Volume per atom and density, computed for crystals of space group Pmn2_1

This table contains 9 crystals of space group Pmn2_1 with their volume per atom and density, calculated with PET-MAD-S 1.6 in UPET.

```
crystal   volume per atom (Å³)  density (g/cm³)
CrCS                     11.08            4.800
IrPS                     15.73            8.984
OsAsP                    16.03           10.228
CuAgPdSn                 16.21           10.155
OsSbP                    18.25           10.401
OsBiP                    19.33           12.321
RuTeSe                   20.77            8.199
Ag3AsSe4                 25.17            5.891
Mg2TeS                   27.65            3.127
```

Volume per atom and density show no clear relation in this table. The density in g/cm³ is 1.6605 times the mean atomic mass in u divided by the volume per atom in Å³.

Volume per atom increases at every step down the group in the series OsAsP 16.03 Å³, OsSbP 18.25 Å³, OsBiP 19.33 Å³. Volume per atom ranges from 11.08 Å³ for CrCS to 27.65 Å³ for Mg2TeS.